**Computed distance to the site's neighbours and change in volume per atom of point defects in crystals that contain phosphorus**

For 11 point defects in crystals that contain phosphorus we calculated the distance to the site's neighbours and change in volume per atom with WC in SIESTA, and the results are gathered in the table below.

| crystal | crystal structure | defect | mean distance to neighbours (Å) | change in volume (%) |
|---|---|---|---|---|
| ScRuP | P-62m | 16.7% S | 2.498 | -0.055 |
| GaIn3P4 | R3m | 25% Se | 2.608 | 7.190 |
| Ga5As3P2 | I-4m2 | Si-doped, cell of 30 atoms | 2.408 | 0.276 |
| La2PN | R-3m | Ca-doped, cell of 28 atoms | 2.873 | -0.571 |
| Li2ZnCdP2 | P-4m2 | 6.25% Pb | 2.737 | 3.873 |
| GaTlAsP | Pmm2 | 12.5% Si | 2.362 | 0.254 |
| LiCo6P4 | P-6m2 | 25% Te | 2.474 | 9.868 |
| GaIn2P3 | P3m1 | 8.33% Ge | 2.590 | 0.844 |
| AlIn3SbAsP2 | Pm | 8.33% Zn | 2.490 | -2.104 |
| Ga2PN | P3m1 | 25% Si | 1.759 | -1.450 |
| AlGa2PN2 | Cm | 12.5% Hg | 2.305 | 1.820 |

LiCo6P4 with 25% Te shows the largest change in volume per atom in this set, 9.868 %, and AlIn3SbAsP2 with 8.33% Zn the smallest, -2.104 %. Knowing the change in volume per atom of a crystal here does not tell you much about its distance to the site's neighbours, since the two are not related in any obvious way. Splitting the table helps here: the 3 crystals that contain arsenic reach a mean change in volume per atom of -0.525 %, and the remaining ones 2.690 %.